This brief covers 8 crystals of space group Immm. Their density and mean nearest-neighbour distance were calculated with PBEsol, run in VASP 6.6.1. The mean atomic mass is fixed by the formula and does not depend on the calculations.

```
crystal,density (g/cm³),mean nearest-neighbour distance (Å),mean atomic mass (u)
Zn3Tl,9.0,2.678,100
TaNb2P3,8.0,2.482,77
Hf3V2N5,11.4,2.127,71
LuTaO4,9.1,1.998,70
ZrVSi2,5.4,2.559,50
Cr2SnPbO8,6.9,1.942,46
Ni3Ru2Si10,5.3,2.338,44
Mg5Zn2O7,4.6,2.106,26
```

Of all the entries, Hf3V2N5 has the highest density, at 11.4 g/cm³. The lowest density, 4.6 g/cm³, is found for Mg5Zn2O7. The mean atomic mass and the density broadly move together: crystals with a higher mean atomic mass generally have a higher density. Zn3Tl and Hf3V2N5 run against this: Zn3Tl has the higher mean atomic mass (100 u against 71 u), yet its density is lower, 9.0 g/cm³ against 11.4 g/cm³. Zn3Tl ends up less dense than Hf3V2N5 even with its heavier atoms. The reason is the room they take up, 18.52 Å³ per atom against 10.27 Å³, since density is mean atomic mass over volume per atom. TaNb2P3 and LuTaO4 also run against the tendency. The mean atomic mass of TaNb2P3 is higher (77 u versus 70 u), but its density is lower than that of LuTaO4 (8.0 g/cm³ versus 9.1 g/cm³). TaNb2P3 is less dense than LuTaO4 despite its heavier atoms, because they take up more room: 15.85 Å³ per atom against 12.75 Å³. Density is mean atomic mass over volume per atom, so the larger volume outweighs the extra mass.